# Crystals of space group I-42d: shear modulus and elastic constant C11

We calculate the shear modulus and elastic constant C11 of 11 crystals of space group I-42d with MACE-MPA-0, using MACE 0.3.16, and collect the values in the table below.

```
crystal,shear modulus (GPa),C11 (GPa)
GaAgO2,13.17,110.89
CdSnAs2,14.35,61.61
ZnCdTe2,15.86,52.48
ZnCdSe2,18.06,61.89
CdGeAs2,19.15,78.56
CuSnAs2,20.22,77.18
Si2GeC,38.83,149.05
TiCdN2,47.07,193.85
BeCuO2,52.00,220.60
CdGeN2,63.16,209.61
BeGeN2,143.95,313.34
```

The shear modulus ranges from 13.17 GPa for GaAgO2 to 143.95 GPa for BeGeN2. The table shows a general tendency for the shear modulus to increase along with the elastic constant C11, although not in every case.

Compared with ZnCdSe2, GaAgO2 has a higher elastic constant C11, 110.89 GPa against 61.89 GPa, but a shear modulus that is lower, 13.17 GPa against 18.06 GPa. Splitting the table, we find a mean shear modulus of 84.73 GPa for the 3 crystals that contain nitrogen and of 23.95 GPa for the rest.